**A comparison of Debye temperature and elastic constant C33 across crystals that contain platinum**

This table summarises the Debye temperature and elastic constant C33 of 12 crystals that contain platinum. The values are not measured but were calculated with PET-MAD-S 1.6 in UPET 0.3.1. Of the quantities listed, only the mean atomic mass is independent of the calculations, since it is fixed by the formula.

```
crystal           elastic Debye temperature (K)  mean atomic mass (u)  C33 (GPa)
Al2CuPt (P3m1)                           320.37                    78     264.94
Cu2AgPt (I4/mmm)                         265.03                   108     163.53
Ag3Pt (I4/mmm)                           212.33                   130     133.91
Al2PtRu (P4/mmm)                         449.52                    88     295.12
Ti3PtS8 (R-3m)                           325.50                    50      95.68
Pt4Te3SeS4 (R3m)                         187.07                   114      77.16
InHgPt (P3m1)                            125.50                   170     114.13
Sr2AgPt (R3m)                            158.18                   120      38.85
CoPtSeO (R3m)                            345.11                    87     541.74
ZnPt (P4/mmm)                            284.86                   130     188.81
Al5PtW2 (P4/mmm)                         392.33                    87     285.93
PtRhRu2 (P4mm)                           422.44                   125     396.18
```

- Within this set, the highest Debye temperature belongs to Al2PtRu (449.52 K), while the lowest Debye temperature is found for InHgPt (125.50 K).
- In general, the elastic constant C33 increases with the Debye temperature, although the correspondence is not strict.
- Ti3PtS8 departs from this tendency. Its Debye temperature is higher than that of Cu2AgPt (325.50 K against 265.03 K), yet its elastic constant C33 is lower (95.68 GPa against 163.53 GPa).
- The 3 crystals that contain aluminium have a mean Debye temperature of 387.41 K, compared with 258.45 K for the remainder.